Films that contain iron: calculated density of states near the Fermi level, net spin moment per atom and work function

The density of states near the Fermi level, net spin moment per atom and work function of 6 films that contain iron were calculated with RPBE in VASP 6.6.1, and the results are collected in the following table. The crystal structures used here had been relaxed beforehand with another method, PBE.

| crystal | crystal structure | film | DOS within 0.2 eV of the Fermi level (states/eV per atom) | net moment per atom (μB) | work function (eV) |
|---|---|---|---|---|---|
| Fe2Au3(001) | – | 10 Å, Fe at the surface | 1.1 | 1.252 | 4.0 |
| Nb5Mn3Fe2(010) | – | 11 Å, Fe at the surface | 1.0 | 0.431 | 4.1 |
| MnFeTe2(11-20) | P-3m1 | 8.3 Å | 1.0 | 1.709 | 4.6 |
| GaFe3(111) | – | 8 Å, Fe at the surface | 0.9 | 1.808 | 4.6 |
| FeSi2(111) | fluorite | 15.6 Å | 0.9 | 0.001 | 4.8 |
| Ga2Fe3Pt3(111) | – | 8 Å, Pt at the surface | 0.7 | 1.041 | 4.7 |

- As a rule, though not without exceptions, a higher density of states near the Fermi level goes together with a smaller work function in this table.
- A case that runs against it is FeSi2(111), whose density of states near the Fermi level of 0.9 states/eV per atom exceeds the 0.7 states/eV per atom of Ga2Fe3Pt3(111), while its work function of 4.8 eV is larger than the value for Ga2Fe3Pt3(111), 4.7 eV.
- The work function is largest for FeSi2(111), at 4.8 eV, and smallest for Fe2Au3(001), at 4.0 eV.